I used the unnamed code with PBE to calculate the formation energy and volume per atom for 11 crystals that contain cadmium. The table gives the values I obtained. The column with the mean atomic mass only depends on the formula, so it is not a calculated result.

```
crystal,structure,formation energy (eV/atom),mean atomic mass (u),volume per atom (Å³)
Be3CdO4,Amm2,-2.0549,25.4,9.7
SrCdPF,P4/nmm,-1.8135,62.5,20.7
MgCd3O4,Cm,-1.3869,53.2,15.6
Zn2CdO3,Cm,-1.2469,48.5,13.7
Zn2Cd3S5,Cm,-0.7101,62.8,23.5
Zn3Cd3Se2S4,P3m1,-0.6881,68.3,24.2
Cd8Te3Se4S,R3m,-0.5462,101.9,31.6
Cd4Hg2TeS5,P3m1,-0.4561,94.9,27.8
CaCdCoAs2,I-4m2,-0.2708,72.3,20.4
Pr3CdC,Pm-3m,-0.2536,109.4,25.7
CdGeAs2,Amm2,-0.0112,83.7,26.9
```

- Of all the crystals in the table, CdGeAs2 has the highest formation energy (-0.0112 eV/atom) and Be3CdO4 the lowest (-2.0549 eV/atom).
- There is a rough trend in the table. The crystals with a higher mean atomic mass usually also have a higher formation energy.
- For SrCdPF and Zn2CdO3, the relation is reversed. The mean atomic mass of SrCdPF is higher (62.5 u against 48.5 u), but its formation energy is lower (-1.8135 eV/atom against -1.2469 eV/atom).
- Cd8Te3Se4S is another exception: its mean atomic mass is higher than that of CaCdCoAs2 (101.9 u against 72.3 u), but its formation energy is lower (-0.5462 eV/atom against -0.2708 eV/atom).
- Averaged over the 3 crystals that contain oxygen, the formation energy is -1.5629 eV/atom. For the remaining crystals the average is -0.5937 eV/atom.